This table contains volume per atom, density and degree of spin polarisation near the Fermi level of 11 crystals of space group I4/mmm. The values come from PBEsol calculations run in VASP.

| crystal | volume per atom (Å³) | density (g/cm³) | degree of spin polarisation (%) |
|---|---|---|---|
| Ba2Fe2Se2Cl2O | 21.205 | 5.49 | 65.59 |
| Gd2YO2 | 24.584 | 5.88 | 22.61 |
| BaMnSb2 | 28.959 | 6.25 | 7.82 |
| TlCo2S2 | 16.968 | 7.56 | 20.06 |
| Sm2CuO4 | 12.566 | 8.08 | 95.06 |
| TiCo3 | 11.262 | 8.28 | 56.73 |
| NdCo2Ge2 | 15.900 | 8.51 | 56.48 |
| Fe4Co | 11.003 | 8.52 | 22.36 |
| Co | 10.520 | 9.30 | 77.80 |
| Hf2VN3 | 10.610 | 11.74 | 26.80 |
| Co4Ir | 11.189 | 12.70 | 29.27 |

The data show a tendency for volume per atom to decrease as density increases: entries with a higher density mostly have a smaller volume per atom. Compared with Ba2Fe2Se2Cl2O, BaMnSb2 has a higher density (6.25 g/cm³ against 5.49 g/cm³) but a larger volume per atom (28.959 Å³ against 21.205 Å³), contrary to the tendency. Its larger volume per atom would make BaMnSb2 less dense than Ba2Fe2Se2Cl2O if the atoms weighed the same. They do not: the mean atomic mass of BaMnSb2 is 108.9 u, that of Ba2Fe2Se2Cl2O 70.1 u, and this is what makes BaMnSb2 the denser crystal. The comparison of Co4Ir with Co runs against the tendency too: density is 12.70 g/cm³ for Co4Ir and 9.30 g/cm³ for Co, so Co4Ir has the higher density, but volume per atom is 11.189 Å³ for Co4Ir and 10.520 Å³ for Co, which makes it larger for Co4Ir. Comparing Co4Ir and Co: Co4Ir has the larger volume per atom but also the heavier atoms on average (85.6 u against 58.9 u). Since density is mean atomic mass divided by volume per atom, the mass difference decides, and Co4Ir is denser. The density ranges from 5.49 g/cm³ for Ba2Fe2Se2Cl2O to 12.70 g/cm³ for Co4Ir. The mean density is 6.48 g/cm³ among the 3 crystals that contain oxygen and 9.11 g/cm³ among the rest.